The band gap and mean nearest-neighbour distance of 18 crystals of space group P-4m2 that contain phosphorus appear in the table that follows. They come from calculations with PBE, carried out in the unnamed plane-wave code. The mean atomic mass is not a result of the calculations. It follows directly from the chemical formula.

```
crystal    band gap (eV)  mean atomic mass (u)  mean nearest-neighbour distance (Å)
B2PN               0.477                    17                                 1.74
Al2PN              0.000                    25                                 2.07
Ga4P3N             0.505                    48                                 2.26
InBAsP             0.000                    58                                 2.27
ZnSiP2             0.778                    39                                 2.31
In2PN              0.000                    69                                 2.33
GaAlP2             1.633                    40                                 2.38
AlGa3P4            1.619                    45                                 2.38
Al2GaInP4          1.608                    45                                 2.41
Li2VCoP2           0.000                    31                                 2.42
GaInP2             0.757                    62                                 2.45
AlInAsP            0.854                    62                                 2.50
GaInAsP            0.192                    73                                 2.50
Zn2PbP2            0.000                    80                                 2.62
Mg2PbP2            0.000                    64                                 2.72
Cd2PbP2            0.000                    99                                 2.80
Sn2PbP2            0.000                   101                                 2.83
Hg2PbP2            0.000                   134                                 2.84
```

The mean atomic mass and the mean nearest-neighbour distance broadly rise together: the crystals with a higher mean atomic mass are, for the most part, those with a larger mean nearest-neighbour distance. This does not hold for every pair. Although the mean atomic mass of InBAsP (58 u) is higher than that of Li2VCoP2 (31 u), the mean nearest-neighbour distance of InBAsP is smaller: 2.27 Å against 2.42 Å. The series Zn2PbP2 2.62 Å, Cd2PbP2 2.80 Å, Hg2PbP2 2.84 Å shows the mean nearest-neighbour distance growing steadily as one element is replaced by the next one down its group. Band gaps calculated with PBE are usually smaller than measured ones.